### Calculated density, minimum direct gap and lattice parameter a for crystals with the rock-salt structure that contain fluorine

The table lists 6 crystals with the rock-salt structure that contain fluorine. For each one it gives the density, minimum direct gap and lattice parameter a. All values were calculated with r2SCAN+rVV10 in VASP 6.6.1.

```
crystal  density (g/cm³)  minimum direct gap (eV)  a (Å)
TlF                 8.86                     2.21   5.51
InF                 5.53                     0.96   5.44
CsF                 4.78                     6.07   5.95
NaF                 2.96                     7.41   4.55
LiF                 2.75                    10.38   3.97
KF                  2.62                     6.92   5.28
```

Crystals with a larger minimum direct gap tend to have a smaller lattice parameter a. The trend is not strict. For CsF the minimum direct gap is 6.07 eV, for InF it is 0.96 eV. So CsF has the larger minimum direct gap. But the lattice parameter a of CsF (5.95 Å) is larger than that of InF (5.44 Å).